**Crystals that contain arsenic: effective hole masses**

Here we have calculated the effective hole masses for 6 crystals that contain arsenic, using r2SCAN as the method and GPAW 26.7.0 as the program, and collected the results in a table. For these calculations we started from crystal structures that had been relaxed with PBE. The values of mean atomic mass are not outcomes of the calculations but follow from the formula of each crystal.

\begin{tabular}{lrr}
\hline
crystal & mean atomic mass (u) & hole mass (mₑ) \\
\hline
Al3In3As4P2 (C222) & 65.6 & 0.192 \\
Ga3In3AsP5 (P3m1) & 65.3 & 0.200 \\
Ga3As2P (P3m1) & 65.0 & 0.138 \\
Al2GaBAs4 (Pm) & 54.3 & 0.235 \\
Al3Ga2As3P2 (Imm2) & 50.7 & 0.343 \\
Al8As5P3 (Cm) & 42.7 & 0.295 \\
\hline
\end{tabular}

The effective hole mass and the mean atomic mass generally move in opposite directions here: where the effective hole mass is larger, the mean atomic mass is usually lower. The comparison of Al3In3As4P2 with Ga3As2P goes against the trend. Although Al3In3As4P2 has the larger effective hole mass of the two, 0.192 mₑ rather than 0.138 mₑ, its mean atomic mass is higher: 65.6 u against 65.0 u. Reading down the column, we find that the effective hole mass is largest for Al3Ga2As3P2, at 0.343 mₑ, and smallest for Ga3As2P, at 0.138 mₑ.